For 7 single layers that contain selenium I calculated work function and maximum atomic spin moment with PBE. The runs were done in GPAW, and the results are in the table. All calculations use structures relaxed previously with PBEsol.

| crystal | work function (eV) | max. spin moment of an atom (μB) |
|---|---|---|
| VWSe4 | 5.24 | 0.3 |
| VSnSe3S | 5.38 | 0.7 |
| VSnSe2S2 | 5.55 | 0.8 |
| VSnSeS3 | 5.62 | 0.8 |
| Zr2VWSe8 | 5.01 | 1.1 |
| VSbTe2Se2 | 5.01 | 1.2 |
| Mn2P2Se5S | 4.66 | 3.9 |

In most cases, the crystal with the larger maximum atomic spin moment has the smaller work function. VSnSeS3 goes against this: its maximum atomic spin moment is larger than that of VWSe4 (0.8 μB against 0.3 μB), yet its work function is larger (5.62 eV against 5.24 eV). The largest maximum atomic spin moment in the table belongs to Mn2P2Se5S (3.9 μB), the smallest to VWSe4 (0.3 μB).